## Computed effective electron mass, band gap and mean nearest-neighbour distance of crystals of four elements

The table lists the effective electron mass, band gap and mean nearest-neighbour distance of 10 crystals of four elements, which we calculate with r2SCAN in VASP. Some of these crystals exist only on paper, and calculations like these do not reveal whether every one of them can be made.

| crystal | electron mass (mₑ) | band gap (eV) | mean nearest-neighbour distance (Å) |
|---|---|---|---|
| BaSr2Ti3O9 (P-3m1) | 0.615 | 2.2 | 2.13 |
| Ba3SrSn2O8 (Cm) | 0.388 | 3.4 | 2.22 |
| LaSc3Al4O12 (Im-3m) | 0.708 | 2.1 | 1.98 |
| BaTi2SnO6 (Amm2) | 0.961 | 2.0 | 1.99 |
| Y3Sc2GaN6 (Cm) | 0.272 | 0.8 | 2.23 |
| Zr3Hf3Si2O16 (F222) | 2.309 | 4.3 | 1.89 |
| LuYAl2O6 (P2_1/c) | 0.418 | 3.6 | 1.84 |
| AlGa2AsP2 (P3m1) | 0.362 | 1.6 | 2.38 |
| AlInB2P4 (Amm2) | 0.505 | 0.7 | 2.14 |
| TiSnPb2O6 (Fm-3m) | 0.303 | 3.1 | 2.14 |

Where the mean nearest-neighbour distance is larger, the effective electron mass is usually smaller. An exception is BaTi2SnO6, whose mean nearest-neighbour distance of 1.99 Å is larger than that of LuYAl2O6 (1.84 Å), while its effective electron mass, 0.961 mₑ, is larger than that of LuYAl2O6, 0.418 mₑ. The mean nearest-neighbour distance reaches its maximum for AlGa2AsP2 (2.38 Å) and its minimum for LuYAl2O6 (1.84 Å).